The table below lists the formation energy, density and mean nearest-neighbour distance of 7 crystals that contain selenium, calculated with LDA in CP2K. Unlike the other columns, the mean atomic mass comes from the chemical formula, not from the calculations.

```
crystal             formation energy (eV/atom)  density (g/cm³)  mean atomic mass (u)  mean nearest-neighbour distance (Å)
Na6SeC (P-6m2)                           0.198              2.2                 28.62                                 2.59
GaSe (zinc blende)                      -0.172              4.6                 74.35                                 2.60
Ga6Se7 (P2_1/m)                         -0.434              6.0                 74.70                                 2.52
Mo4SeS (P3m1)                            0.061              8.9                 82.47                                 2.52
ScSbTe2Se (C2/m)                        -0.787              5.9                100.18                                 2.82
BiSbSe3 (Cc)                            -0.171              7.1                113.53                                 2.70
SnPb3Se4 (P4/mmm)                       -0.482              8.2                132.02                                 2.97
```

Compare the mean atomic mass and density columns: a higher mean atomic mass tends to go with a higher density. Not every pair follows this. For BiSbSe3 and Mo4SeS the mean atomic mass is 113.53 u and 82.47 u, and the density is 7.1 g/cm³ and 8.9 g/cm³, so BiSbSe3 has the higher mean atomic mass but the lower density. Why is BiSbSe3 less dense than Mo4SeS when its atoms are heavier? Density is mean atomic mass divided by volume per atom, and the volume per atom of BiSbSe3 is 26.547 Å³, compared with 15.473 Å³ for Mo4SeS. That explains it. Since LDA usually gives volumes a bit smaller than measured, its densities tend to be a bit too high.